The values of Debye temperature, shear modulus, mean nearest-neighbour distance and Poisson's ratio in the table come from EAM calculations in LAMMPS 22 Jul 2025 on 13 crystals that contain cobalt.

```
crystal    structure  elastic Debye temperature (K)  shear modulus (GPa)  mean nearest-neighbour distance (Å)  Poisson's ratio
AlCo       CsCl type                          600.2               106.63                               2.4221             0.22
Co3Ni3Cu2       Pmm2                          422.6                71.77                               2.4896             0.31
Fe3CoNi8        Pmmm                          417.5                67.78                               2.5020             0.31
Co3Ni2Cu3       P2/m                          413.0                68.95                               2.4994             0.31
FeCoNi2         Pmmm                          408.1                64.41                               2.4908             0.32
FeCoNi2         Pmm2                          405.2                63.63                               2.5040             0.32
Co4NiCu5          Cm                          388.4                61.40                               2.5068             0.30
Ti3Co4        I4/mmm                          356.9                42.61                               2.5324             0.36
Co2NiPt         Amm2                          311.2                58.49                               2.5161             0.37
Co2CuPt         Pmmm                          295.2                53.02                               2.5290             0.36
Co3Ni2Pt3       Pmm2                          285.2                57.14                               2.5448             0.38
CoNiPt4       P4/nmm                          271.7                68.34                               2.6025             0.37
Fe2CoAu         Pmmm                          266.7                41.16                               2.5437             0.37
```

The table places CoNiPt4 at the top in mean nearest-neighbour distance, with 2.6025 Å, and AlCo at the bottom, with 2.4221 Å. Where the mean nearest-neighbour distance is larger, the Debye temperature is usually lower. One exception involves Fe3CoNi8 and FeCoNi2 (Pmmm). The mean nearest-neighbour distance of Fe3CoNi8 is larger (2.5020 Å against 2.4908 Å), but its Debye temperature is higher (417.5 K against 408.1 K).